Volume per atom, formation energy, band gap and density across crystals of space group Pmn2_1

Calculations with r2SCAN+D3(BJ)-ATM in the unnamed code gave the volume per atom, formation energy, band gap and density listed here. The table holds 8 crystals of space group Pmn2_1.

| crystal | volume per atom (Å³) | formation energy (eV/atom) | band gap (eV) | density (g/cm³) |
|---|---|---|---|---|
| Al2AsP | 21.5 | -0.6663 | 1.717 | 3.093 |
| Ga2AsP | 21.2 | -0.4785 | 1.614 | 4.800 |
| Zr2SO3 | 12.0 | -3.0751 | 1.442 | 6.067 |
| In2SeS | 25.5 | -0.6983 | 1.382 | 5.543 |
| Ag3AsS4 | 22.0 | -0.1997 | 0.995 | 4.978 |
| In2AsP | 26.8 | -0.3658 | 0.565 | 5.203 |
| GaInSb2 | 31.5 | -0.2015 | 0.173 | 5.647 |
| WSe2 | 21.5 | -0.5281 | 0.000 | 8.804 |

Sort the crystals by density. The band gap then mostly falls along the list. So a higher density tends to go with a smaller band gap. Compare Zr2SO3 with In2AsP. Zr2SO3 has the higher density: 6.067 g/cm³ against 5.203 g/cm³. Its band gap is larger, though: 1.442 eV against 0.565 eV. Now a series with one element going down a group: Al2AsP 1.717 eV, Ga2AsP 1.614 eV, In2AsP 0.565 eV. The band gap falls at each step.